Crystals of three elements: calculated volume per atom, elastic constant C12 and Debye temperature

For 10 crystals of three elements, the volume per atom, elastic constant C12 and Debye temperature given below were calculated with MACE-MPA-0 using MACE.

<table>
<tr><th>crystal</th><th>structure</th><th>volume per atom (Å³)</th><th>C12 (GPa)</th><th>elastic Debye temperature (K)</th></tr>
<tr><td>CaSnO3</td><td>cubic perovskite</td><td>13.460</td><td>80</td><td>562</td></tr>
<tr><td>Lu2Ge2O7</td><td>Fd-3m</td><td>10.998</td><td>116</td><td>554</td></tr>
<tr><td>HfVN2</td><td>P3m1</td><td>10.260</td><td>165</td><td>511</td></tr>
<tr><td>TaW2N3</td><td>P-62m</td><td>10.124</td><td>376</td><td>509</td></tr>
<tr><td>AlCoRu</td><td>I4mm</td><td>12.467</td><td>80</td><td>443</td></tr>
<tr><td>YInO3</td><td>R3c</td><td>14.121</td><td>132</td><td>430</td></tr>
<tr><td>BaTeO4</td><td>I4_1/a</td><td>17.962</td><td>49</td><td>279</td></tr>
<tr><td>Sr4As2O</td><td>I4/mmm</td><td>27.895</td><td>24</td><td>279</td></tr>
<tr><td>NiReGe</td><td>half-Heusler</td><td>14.987</td><td>186</td><td>205</td></tr>
<tr><td>CdHg2S3</td><td>P3m1</td><td>26.864</td><td>39</td><td>172</td></tr>
</table>

The volume per atom and the elastic constant C12 tend to move in opposite directions: a larger volume per atom usually means a lower elastic constant C12. The tendency does not hold for NiReGe and Lu2Ge2O7. Although NiReGe has the larger volume per atom, 14.987 Å³ compared with 10.998 Å³, its elastic constant C12 of 186 GPa is higher than the 116 GPa of Lu2Ge2O7. Of all entries, TaW2N3 has the highest elastic constant C12 (376 GPa) and Sr4As2O has the lowest (24 GPa).